The surface energy and mean nearest-neighbour distance shown below for 12 films that contain carbon were calculated with r2SCAN, with every run done in the unnamed code.

```
crystal          crystal structure    film  surface energy (J/m²)  mean nearest-neighbour distance (Å)
Ta2CS(11-20)                  R-3m  14.6 Å                    2.1                                 2.27
Ti2SiC(010)                 Pmc2_1   4.7 Å                    2.2                                 2.19
NbC(001)                 rock salt  13.5 Å                    1.5                                 2.18
HfTa2Nb2C5(010)               Imm2   9.0 Å                    1.6                                 2.15
TaNbC(11-20)                  P3m1   9.3 Å                    3.5                                 2.13
TiTaC2(110)                 P4/mmm  11.0 Å                    1.7                                 2.13
TaC(110)               zinc blende   8.5 Å                    2.4                                 2.03
Ti2Mo2CN(100)                I-4m2   8.5 Å                    2.0                                 2.02
VMoC(100)                    I-4m2   8.3 Å                    2.3                                 2.02
Si2GeC(11-20)                 P3m1   5.1 Å                    0.8                                 1.98
V2C(11-20)               CdI2 type   7.1 Å                    3.7                                 1.97
LuC2(100)                   I4/mmm   7.0 Å                    1.4                                 1.66
```

Set against the mean nearest-neighbour distance, the surface energy of these crystals shows no evident trend. Although the mean nearest-neighbour distance of HfTa2Nb2C5(010) (2.15 Å) is close to that of TaNbC(11-20) (2.13 Å), their surface energy differs clearly, at 1.6 J/m² and 3.5 J/m². The surface energy ranges from 0.8 J/m² for Si2GeC(11-20) to 3.7 J/m² for V2C(11-20).